Computed net spin moment per atom and density of states near the Fermi level of films with (001) faces

Below are calculated net spin moment per atom and density of states near the Fermi level for 11 films with (001) faces. The calculations used WC and ran in FLEUR MaX-R8.1. The crystal structures were relaxed beforehand with a different method, PBEsol.

| crystal | crystal structure | film | net moment per atom (μB) | DOS within 0.2 eV of the Fermi level (states/eV per atom) |
|---|---|---|---|---|
| GdP(001) | rock salt | 17.0 Å | 3.50 | 0.10 |
| Fe(001) | bcc | 5.6 Å | 2.63 | 1.51 |
| MnO(001) | rock salt | 17.4 Å | 2.28 | 0.48 |
| FeCo2(001) | – | 8 Å, Fe at the surface | 1.93 | 1.05 |
| Co(001) | fcc | 8.7 Å | 1.70 | 1.16 |
| MnFe2Ni3(001) | P2/m | 12.2 Å | 1.59 | 1.08 |
| GdZr2P3(001) | – | 8 Å, Zr at the surface | 1.15 | 0.43 |
| Ni(001) | fcc | 8.7 Å | 0.66 | 1.66 |
| MgNiO2(001) | – | 8 Å, Ni at the surface | 0.43 | 0.27 |
| NiCu4Ru2(001) | – | 8 Å, Ru at the surface | 0.19 | 1.34 |
| TiAu2(001) | I4/mmm | 12.7 Å | 0.14 | 1.03 |

In this set, the density of states near the Fermi level does not track the net spin moment per atom. The two seem unrelated.